# Table of refractive index, density, birefringence and maximum zone-centre phonon frequency without LO shift for crystals that contain calcium

The table lists the refractive index, density, birefringence and maximum zone-centre phonon frequency without LO shift of 10 crystals that contain calcium. All values were calculated with PBEsol in the unnamed code.

\begin{tabular}{lrrrrr}
\hline
crystal & structure & long-wavelength refractive index & density (g/cm³) & birefringence, extraordinary less ordinary index & max. phonon at Γ, no LO shift (cm⁻¹) \\
\hline
CaSnF6 & Fm-3m & 1.39 & 3.028 & 0.000 & 610 \\
CsCaBr3 & P6\_3/mmc & 1.75 & 3.774 & 0.016 & 281 \\
SrCaTi2O6 & I-42m & 2.51 & 4.652 & 0.015 & 817 \\
CaTe & P6\_3/mmc & 2.26 & 3.618 & 0.276 & 179 \\
Ca6SeS5 & P-62m & 2.29 & 2.866 & 0.018 & 304 \\
Ca2ZrHfO6 & P4/mmm & 2.15 & 5.428 & 0.000 & 827 \\
CaZrF6 & Fm-3m & 1.41 & 2.643 & 0.000 & 622 \\
Ca2AuBrO2 & R-3m & 2.11 & 5.560 & -0.057 & 600 \\
CaTi2SnO6 & P4mm & 2.46 & 4.689 & -0.192 & 863 \\
CaTi2PbO6 & P4mm & 2.51 & 6.037 & -0.165 & 834 \\
\hline
\end{tabular}

There is a trend. A higher maximum zone-centre phonon frequency without LO shift tends to go with a lower birefringence. SrCaTi2O6 has a higher maximum zone-centre phonon frequency without LO shift than Ca2AuBrO2 (817 cm⁻¹ against 600 cm⁻¹). Yet its birefringence is higher: 0.015 against -0.057. Split the table in two. The 5 crystals that contain oxygen have a mean maximum zone-centre phonon frequency without LO shift of 788 cm⁻¹. The rest have 399 cm⁻¹.